Maximum shift of a host atom, outward shift of the neighbours and defect formation energy of selected oxygen vacancies

The table below lists maximum shift of a host atom, outward shift of the neighbours and defect formation energy for 11 oxygen vacancies, calculated with SevenNet-l3i5+D3(BJ) in SevenNet.

| crystal | crystal structure | defect | max. shift of a host atom (Å) | mean outward shift of neighbours (Å) | defect formation energy (eV) |
|---|---|---|---|---|---|
| GeO2 | P3_221 | O vacancy, cell of 26 atoms | 0.357 | -0.281 | 0.90 |
| CsPH2O4 | P2_1/m | O vacancy (site 1 of 3), cell of 31 atoms | 1.029 | -1.018 | 3.38 |
| Zn3CdSn2O8 | Imm2 | O vacancy (next to 1 Cd, 1 Sn and 2 Zn), cell of 27 atoms | 0.374 | -0.092 | 3.56 |
| Si2GeSnO8 | Immm | O vacancy (next to 2 Si), cell of 35 atoms | 0.809 | 0.167 | 3.69 |
| GeSnO4 | P2/c | O vacancy (next to 2 Ge and 1 Sn), cell of 23 atoms | 0.540 | -0.044 | 3.85 |
| Zr2SiGeO8 | I-4 | O vacancy (next to 1 Ge), cell of 23 atoms | 0.386 | -0.386 | 3.88 |
| GeSn3O8 | P2/m | O vacancy (site 1 of 4), cell of 23 atoms | 0.106 | -0.021 | 4.36 |
| ZrHfSi2O8 | I-4m2 | O vacancy (site 1 of 2), cell of 35 atoms | 0.272 | -0.249 | 5.63 |
| Ti3Zn2O8 | R-3m | O vacancy (4-fold site), cell of 25 atoms | 0.326 | -0.035 | 5.95 |
| SiGeN2O | Cm | O vacancy (next to 2 Si), cell of 29 atoms | 0.266 | -0.258 | 6.07 |
| La2LuY3O9 | P3m1 | O vacancy (site 8 of 9), cell of 44 atoms | 0.130 | -0.020 | 6.97 |

Of all entries, the O vacancy in CsPH2O4 has the largest maximum shift of a host atom, at 1.029 Å. The O vacancy in GeSn3O8 has the smallest, at 0.106 Å. In most cases, the crystal with the larger maximum shift of a host atom has the lower defect formation energy. Compare the O vacancy in Si2GeSnO8 with the O vacancy in GeO2: maximum shift of a host atom 0.809 Å against 0.357 Å, so the O vacancy in Si2GeSnO8 has the larger maximum shift of a host atom. Its defect formation energy, 3.69 eV, is still higher than the 0.90 eV of the O vacancy in GeO2. The O vacancy in GeSnO4 and the O vacancy in Zn3CdSn2O8 are another exception: the O vacancy in GeSnO4 has the larger maximum shift of a host atom (0.540 Å against 0.374 Å), yet its defect formation energy is higher (3.85 eV against 3.56 eV).